The table lists the formation energy, maximum zone-centre phonon frequency without LO shift and minimum direct gap of 8 crystals of space group P6_3/mmc, calculated with PBEsol in VASP 6.6.1.

<table>
<tr><th>crystal</th><th>formation energy (eV/atom)</th><th>max. phonon at Γ, no LO shift (cm⁻¹)</th><th>minimum direct gap (eV)</th></tr>
<tr><td>LiYO2</td><td>-2.925</td><td>891.2</td><td>3.4</td></tr>
<tr><td>CaHCl</td><td>-1.508</td><td>1090.7</td><td>3.4</td></tr>
<tr><td>RbCdBr3</td><td>-1.346</td><td>186.1</td><td>2.7</td></tr>
<tr><td>Rb2S</td><td>-0.966</td><td>172.5</td><td>2.0</td></tr>
<tr><td>AlInS3</td><td>-0.762</td><td>449.8</td><td>1.2</td></tr>
<tr><td>SrIn2P2</td><td>-0.611</td><td>276.1</td><td>0.3</td></tr>
<tr><td>Cs3AuS</td><td>-0.555</td><td>226.7</td><td>1.8</td></tr>
<tr><td>K3Sb</td><td>-0.406</td><td>132.3</td><td>0.5</td></tr>
</table>

In most cases, a crystal with a higher formation energy has a smaller minimum direct gap. Compare Cs3AuS and AlInS3: the formation energy of Cs3AuS is higher (-0.555 eV/atom against -0.762 eV/atom), but its minimum direct gap is larger (1.8 eV against 1.2 eV). At -0.406 eV/atom, the formation energy of K3Sb is the highest in the table. At -2.925 eV/atom, that of LiYO2 is the lowest.